The table below lists the effective electron mass, minimum direct gap and effective hole mass of 18 crystals that contain tellurium, calculated with GLLB-SC in GPAW 26.7.0. Structural relaxation had been carried out beforehand using PBE. Only the mean atomic mass is taken directly from the formula rather than from the calculations.

| crystal | structure | electron mass (mₑ) | mean atomic mass (u) | minimum direct gap (eV) | hole mass (mₑ) |
|---|---|---|---|---|---|
| Li3TaTe4O12 | P1 | 1.337 | 45.2 | 5.015 | 2.992 |
| BaMgTeS | R3m | 0.448 | 80.3 | 3.666 | 0.564 |
| Mg3Cd5Te8 | Amm2 | 0.140 | 103.5 | 2.157 | 0.318 |
| CdPbTe2 | R3m | 0.232 | 143.7 | 2.063 | 0.565 |
| TiTl2CdTe4 | I-42m | 0.354 | 134.9 | 2.058 | 0.762 |
| Mg2CdHgTe4 | Cm | 0.145 | 109.0 | 1.791 | 0.312 |
| Tl3SbTe3 | R3m | 0.223 | 159.7 | 1.432 | 0.814 |
| MgCd2HgTe4 | Cm | 0.096 | 120.0 | 1.297 | 0.222 |
| Pb2TeS | Pm | 0.827 | 143.5 | 1.233 | 0.197 |
| Zn3Te2S | Cm | 0.130 | 80.6 | 1.192 | 0.241 |
| ZnCd2TeSe2 | P3m1 | 0.089 | 96.0 | 1.139 | 0.218 |
| Ge5Te4S | Cm | 0.239 | 90.6 | 1.070 | 0.249 |
| Zn2TeSe | P3m1 | 0.107 | 84.3 | 0.962 | 0.242 |
| Cd6Te3Se2S | Cm | 0.090 | 103.9 | 0.905 | 0.239 |
| Zn4Te2SeS | Pm | 0.123 | 78.5 | 0.887 | 0.231 |
| Zn2CdHgTe4 | Cm | 0.053 | 119.3 | 0.740 | 0.160 |
| Ge2TeS | Pm | 0.251 | 76.2 | 0.709 | 0.495 |
| TiSn3TeS7 | R3m | 0.665 | 63.0 | 0.682 | 0.860 |

For most of the crystals, a larger effective hole mass goes together with a larger effective electron mass. Not all crystals follow this pattern. The effective hole mass is larger for Mg3Cd5Te8 (0.318 mₑ) than for Pb2TeS (0.197 mₑ), whereas the effective electron mass of Mg3Cd5Te8 (0.140 mₑ) is smaller than that of Pb2TeS (0.827 mₑ). Among the crystals considered, Li3TaTe4O12 has the largest effective electron mass (1.337 mₑ) and Zn2CdHgTe4 the smallest (0.053 mₑ).